Crystals that contain niobium and their calculated mean nearest-neighbour distance and electron–phonon coupling constant

The mean nearest-neighbour distance and electron–phonon coupling constant of 8 crystals that contain niobium, calculated at the PBEsol level with the unnamed code, are listed in the table. Unlike the other quantities, the mean atomic mass is fixed by the chemical formula and requires no calculation.

<table>
<tr><th>crystal</th><th>structure</th><th>mean atomic mass (u)</th><th>mean nearest-neighbour distance (Å)</th><th>electron–phonon coupling λ</th></tr>
<tr><td>TiNbN2</td><td>P-6m2</td><td>42</td><td>2.1643</td><td>0.4</td></tr>
<tr><td>TiNbAlC</td><td>P-3m1</td><td>45</td><td>2.3136</td><td>0.2</td></tr>
<tr><td>Nb3VN4</td><td>P-6m2</td><td>48</td><td>2.1656</td><td>0.2</td></tr>
<tr><td>TaNb2C3</td><td>P-3m1</td><td>67</td><td>2.2170</td><td>0.8</td></tr>
<tr><td>Ta2NbCN2</td><td>P-6m2</td><td>82</td><td>2.2164</td><td>0.3</td></tr>
<tr><td>TiNbMo2</td><td>Cmmm</td><td>83</td><td>2.6883</td><td>0.6</td></tr>
<tr><td>NbMo</td><td>P2_1/m</td><td>94</td><td>2.7273</td><td>0.3</td></tr>
<tr><td>NbWGe4</td><td>P4/mmm</td><td>95</td><td>2.7130</td><td>0.2</td></tr>
</table>

For the crystals considered here, electron–phonon coupling constant and mean nearest-neighbour distance vary largely independently of each other.